The table lists the heat capacity at 300 K, entropy at 298 K and elastic constant C44 of 12 crystals that contain nitrogen. All values were calculated with PET-OMAD-S in UPET 0.3.1.

```
crystal           isobaric heat capacity at 300 K (J/(K·mol of atoms))  entropy at 298 K (J/(K·mol of atoms))  C44 (GPa)
Ca3BiN (Pm-3m)                                                   23.33                                     32      52.92
In3P2N (I-4m2)                                                   22.00                                     30      42.99
Ti3InN (Pm-3m)                                                   21.79                                     26      47.73
TaMoN (P4/nmm)                                                   20.48                                     22     143.05
Sc2GaInN4 (R-3m)                                                 20.18                                     19      73.47
Sc2GaN3 (I4/mmm)                                                 19.76                                     18     163.92
NbN (WC type)                                                    18.95                                     15     184.00
TiAlN2 (I-42d)                                                   17.60                                     14     109.37
Al2GaN3 (I-4m2)                                                  16.30                                     13     154.81
BNO4 (I-4)                                                       12.61                                      8     125.36
B3PN2 (I-4m2)                                                    11.48                                      6     282.54
BN (wurtzite)                                                     8.55                                      4     313.86
```

BN has the highest elastic constant C44 of the table, 313.86 GPa. In3P2N has the lowest, 42.99 GPa. Crystals with a higher heat capacity at 300 K mostly have a lower elastic constant C44.

Sc2GaN3 does not fit this pattern when set beside BNO4. Its heat capacity at 300 K is higher, 19.76 J/(K·mol of atoms) against 12.61 J/(K·mol of atoms). Its elastic constant C44 is higher, 163.92 GPa against 125.36 GPa. TaMoN and TiAlN2 likewise contradict the tendency. Of the two, TaMoN has the higher heat capacity at 300 K (20.48 J/(K·mol of atoms) versus 17.60 J/(K·mol of atoms)). The elastic constant C44 of TaMoN (143.05 GPa) is still higher than that of TiAlN2 (109.37 GPa). Taken together, the 3 crystals that contain boron average 240.59 GPa in elastic constant C44. The remaining crystals average 108.03 GPa.